Calculated effective electron mass and band gap for crystals that contain aluminium

For 6 crystals that contain aluminium, the table gives effective electron mass and band gap. Everything in it was computed with PW91 in ABINIT. The crystal structures were relaxed beforehand with a different method, PBE. Mean atomic mass is just worked out from the formula, so it isn't a computed result like the other columns.

| crystal | electron mass (mₑ) | band gap (eV) | mean atomic mass (u) |
|---|---|---|---|
| YAlO3 (cubic perovskite) | 0.47 | 2.878 | 32.78 |
| Al2AsP (R3m) | 0.33 | 1.430 | 39.96 |
| AlBiO3 (R3m) | 0.33 | 2.538 | 56.79 |
| AlInO3 (R3c) | 0.28 | 2.299 | 37.96 |
| AlGaInP3 (P3m1) | 0.10 | 0.951 | 50.74 |
| AlIn3N4 (Cmmm) | 0.10 | 0.305 | 53.43 |

Crystals with a larger effective electron mass mostly have a larger band gap as well, though not in every case. One exception is Al2AsP compared with AlInO3: the effective electron mass of Al2AsP is larger (0.33 mₑ against 0.28 mₑ), but its band gap is smaller, at 1.430 eV against 2.299 eV. Split the table by whether the crystals contain indium: the 3 that do average 0.16 mₑ in effective electron mass, the others 0.38 mₑ.